### Computed elastic constant C12, elastic constant C11 and maximum zone-centre phonon frequency without LO shift of selected crystals that contain zirconium

The table below lists the elastic constant C12, elastic constant C11 and maximum zone-centre phonon frequency without LO shift of 12 crystals that contain zirconium, as calculated with SevenNet-l3i5 in SevenNet 0.13.0.

| crystal | structure | C12 (GPa) | C11 (GPa) | max. phonon at Γ, no LO shift (cm⁻¹) |
|---|---|---|---|---|
| MgZrAlRu | F-43m | 116.1 | 121.0 | 315 |
| ZrGeO4 | P-42_1m | 154.1 | 241.9 | 776 |
| ZrTiZn2O6 | R3 | 142.6 | 257.4 | 638 |
| ZrSi | rock salt | 53.0 | 290.5 | 359 |
| ZrWN | P4/nmm | 201.2 | 301.9 | 409 |
| ZrAlIr4 | F-43m | 250.5 | 303.5 | 248 |
| ZrMoN2 | P-6 | 251.8 | 317.5 | 652 |
| ZrNbN2 | P-6 | 243.8 | 390.6 | 632 |
| ZrCr3N4 | R-3m | 297.3 | 408.4 | 629 |
| ZrHf2TiN4 | P4mm | 214.8 | 418.4 | 577 |
| Zr2HfCN2 | I4mm | 192.8 | 418.4 | 560 |
| ZrHfTi2N4 | I4/mmm | 149.4 | 506.7 | 598 |

At the upper end of the maximum zone-centre phonon frequency without LO shift values stands ZrGeO4, with 776 cm⁻¹. At the lower end stands ZrAlIr4, with 248 cm⁻¹. Comparing the elastic constant C12 with the maximum zone-centre phonon frequency without LO shift across the table reveals no evident trend. For ZrAlIr4 and ZrMoN2 the elastic constant C12 is nearly identical (250.5 GPa and 251.8 GPa), while the maximum zone-centre phonon frequency without LO shift differs noticeably (248 cm⁻¹ and 652 cm⁻¹).